Below are Fermi velocity, volume per atom and formation energy for 6 crystals that contain titanium. All numbers come from our own PBEsol calculations in VASP 6.6.1.

```
crystal    structure  mean Fermi velocity (×10⁵ m/s)  volume per atom (Å³)  formation energy (eV/atom)
TiAg3     Cu3Au type                             2.4                16.985                      0.2071
Ti2AgPd         Pmm2                             2.5                15.618                     -0.2412
TiCu2Pt        F-43m                             3.4                13.489                     -0.3734
TiNiIrRu        P4mm                             2.4                13.299                     -0.1935
TiAlC2          R-3m                             4.7                 9.797                     -0.1321
TiVN2           R-3m                             4.8                 8.866                     -1.5833
```

- For the volume per atom, TiAg3 leads the table with 16.985 Å³, and TiVN2 comes last with 8.866 Å³.
- The table shows the volume per atom mostly running against the Fermi velocity: higher Fermi velocity, smaller volume per atom.
- Not every pair follows the pattern. For Ti2AgPd and TiNiIrRu, the Fermi velocities are 2.5 ×10⁵ m/s and 2.4 ×10⁵ m/s, so Ti2AgPd has the higher Fermi velocity, yet the volumes per atom are 15.618 Å³ and 13.299 Å³, and the volume per atom of Ti2AgPd is the larger one.